### Crystals of four elements: band gaps

SCAN calculations in GPAW supplied the band gaps of the 16 crystals of four elements in the following table. The structures used here come from an earlier relaxation carried out with PBE. The mean atomic mass is not a calculated result. It follows directly from the chemical formula.

```
crystal	band gap (eV)	mean atomic mass (u)
CdHg3Se2S2 (P3m1)	0.00	117.03
GeSb2Te3Se (Imm2)	0.00	111.13
TaNbAsP (Imm2)	0.00	94.94
YRh2ReSi2 (Cmmm)	0.00	89.52
YRu2ReSi2 (Cmmm)	0.00	88.90
Cd3SnSe2S2 (P3m1)	1.11	84.75
BeCdTeSe (P3m1)	1.57	82.00
AuSn2BiO6 (Pmm2)	0.79	73.94
Ga2InAs2P (P3m1)	0.41	72.51
La2Be3As2P2 (Amm2)	0.00	57.41
MgZn2CdO4 (P1)	1.24	41.43
Na2Li2Se3S (P3m1)	0.81	41.10
Sr2ZrTiO6 (Fm-3m)	2.89	41.03
Al2GaInN4 (Pm)	1.98	36.82
Li4ZrHfO6 (C2)	4.66	32.79
Sc3AlGa2N6 (C2/m)	1.74	32.11
```

For the 4 crystals that contain oxygen, the mean band gap comes to 2.40 eV. The remaining crystals average 0.64 eV. On the whole, the mean atomic mass is lower where the band gap is larger. Cd3SnSe2S2 and La2Be3As2P2 do not fit the pattern. With 1.11 eV, Cd3SnSe2S2 has a larger band gap than La2Be3As2P2 with 0.00 eV, yet the mean atomic mass of Cd3SnSe2S2 (84.75 u) is higher than that of La2Be3As2P2 (57.41 u).